Below are densities of states near the Fermi level of 14 crystals of space group R-3m. None of the values is measured. They were computed in FLEUR MaX-R8.1 with PBEsol. The geometries are r2SCAN-relaxed. Mean atomic mass comes from the chemical formula, not from the calculations.

| crystal | DOS within 0.2 eV of the Fermi level (states/eV per atom) | mean atomic mass (u) |
|---|---|---|
| Li | 0.5 | 7 |
| MgTi | 0.9 | 36 |
| CuPdO2 | 0.8 | 50 |
| MgZr | 0.6 | 58 |
| Zr3Hf2C5 | 0.2 | 69 |
| TaGaO2 | 0.3 | 71 |
| InAgS2 | 0.1 | 72 |
| Ru2N | 1.1 | 72 |
| Zr2Hf2C3N | 0.1 | 74 |
| TaNbCN | 0.3 | 75 |
| MgGeSb2 | 0.6 | 85 |
| MgHf | 0.7 | 101 |
| TiW | 1.5 | 116 |
| Bi | 0.1 | 209 |

One element steps down its group in the series MgTi 0.9 states/eV per atom, MgZr 0.6 states/eV per atom, MgHf 0.7 states/eV per atom. The density of states near the Fermi level follows no single direction. The mean atomic mass and the density of states near the Fermi level show no clear relation in this table. TaGaO2 and Ru2N have nearly the same mean atomic mass: 71 u and 72 u. Their densities of states near the Fermi level differ clearly: 0.3 states/eV per atom and 1.1 states/eV per atom.